Table of minimum direct gaps for crystals that contain boron

Listed below are the calculated minimum direct gaps of 9 crystals that contain boron. The calculations were done with HSEsol in VASP 6.6.1. The crystal structures used here had been relaxed beforehand with r2SCAN+rVV10. The mean atomic mass in the table is not a result of the calculations. It follows directly from the chemical formula.

```json
[
  {"crystal": "GaBN2", "structure": "Aem2", "mean atomic mass (u)": 27, "minimum direct gap (eV)": 4.5},
  {"crystal": "B3PN2", "structure": "P-6m2", "mean atomic mass (u)": 15, "minimum direct gap (eV)": 0.3},
  {"crystal": "InB2N3", "structure": "Fmm2", "mean atomic mass (u)": 30, "minimum direct gap (eV)": 4.1},
  {"crystal": "Al2B4As3N3", "structure": "Amm2", "mean atomic mass (u)": 30, "minimum direct gap (eV)": 1.7},
  {"crystal": "AlBN2", "structure": "Aem2", "mean atomic mass (u)": 16, "minimum direct gap (eV)": 4.5},
  {"crystal": "Al2B4P3N3", "structure": "Amm2", "mean atomic mass (u)": 19, "minimum direct gap (eV)": 1.9},
  {"crystal": "BN", "structure": "P6_3/mmc", "mean atomic mass (u)": 12, "minimum direct gap (eV)": 5.9},
  {"crystal": "B3AsN2", "structure": "P-6m2", "mean atomic mass (u)": 23, "minimum direct gap (eV)": 0.3},
  {"crystal": "AlBN2", "structure": "P3m1", "mean atomic mass (u)": 16, "minimum direct gap (eV)": 3.3}
]
```

For these crystals, the minimum direct gap and the mean atomic mass appear to vary independently of each other.